# Calculated surface energy and mean nearest-neighbour distance of films with (110) faces that contain antimony

This table collects calculated surface energy and mean nearest-neighbour distance for 8 films with (110) faces that contain antimony, obtained with PBEsol in VASP 6.6.1.

<table>
<tr><th>crystal</th><th>crystal structure</th><th>film</th><th>surface energy (J/m²)</th><th>mean nearest-neighbour distance (Å)</th></tr>
<tr><td>VSbSe4(110)</td><td>Imma</td><td>7.7 Å</td><td>0.21</td><td>2.44</td></tr>
<tr><td>GeSnSb2(110)</td><td>I-42d</td><td>5.7 Å</td><td>0.26</td><td>2.73</td></tr>
<tr><td>LiMgSb(110)</td><td>half-Heusler</td><td>6.7 Å</td><td>0.51</td><td>2.67</td></tr>
<tr><td>ZnSnSb2(110)</td><td>I-42d</td><td>8.9 Å</td><td>0.54</td><td>2.67</td></tr>
<tr><td>CoAuSb4(110)</td><td>P2/m</td><td>6.3 Å</td><td>0.63</td><td>2.48</td></tr>
<tr><td>YSb(110)</td><td>rock salt</td><td>8.7 Å</td><td>1.15</td><td>3.00</td></tr>
<tr><td>YPtSb(110)</td><td>half-Heusler</td><td>6.9 Å</td><td>1.32</td><td>2.75</td></tr>
<tr><td>TaFeSb(110)</td><td>half-Heusler</td><td>4.2 Å</td><td>2.20</td><td>2.37</td></tr>
</table>

The largest mean nearest-neighbour distance in the table belongs to YSb(110) (3.00 Å), the smallest to TaFeSb(110) (2.37 Å). No clear tendency links the mean nearest-neighbour distance of these crystals to their surface energy.